Below are 12 films with (001) faces with their surface energy and mean nearest-neighbour distance, each calculated in VASP using LDA.

| crystal | crystal structure | film | surface energy (J/m²) | mean nearest-neighbour distance (Å) |
|---|---|---|---|---|
| PbS(001) | rock salt | 8.8 Å | 0.4 | 2.83 |
| CdS(001) | rock salt | 13.5 Å | 0.5 | 2.64 |
| Ba2IrO4(001) | I4/mmm | 13.1 Å | 0.6 | 2.19 |
| CdO(001) | rock salt | 20.9 Å | 0.8 | 2.33 |
| CoNi2O3(001) | Immm | 4.5 Å | 0.9 | 1.93 |
| Ta2O5(001) | C2/m | 3.4 Å | 1.1 | 1.94 |
| MgO(001) | rock salt | 12.5 Å | 1.2 | 2.08 |
| MgF2(001) | rutile | 6.0 Å | 1.2 | 1.88 |
| Al5Co2(001) | C2/m | 11.9 Å | 1.4 | 2.40 |
| ZrHfO4(001) | P2_1/c | 5.3 Å | 1.6 | 1.95 |
| RuP4(001) | P-1 | 11.6 Å | 1.8 | 2.21 |
| Pt(001) | fcc | 7.8 Å | 2.4 | 2.72 |

The mean nearest-neighbour distance is largest for PbS(001), at 2.83 Å, and smallest for MgF2(001), at 1.88 Å. The table shows no consistent connection between mean nearest-neighbour distance and surface energy. Compare Ba2IrO4(001) and RuP4(001). Their mean nearest-neighbour distances nearly match at 2.19 Å and 2.21 Å, while their surface energies stand clearly apart at 0.6 J/m² and 1.8 J/m².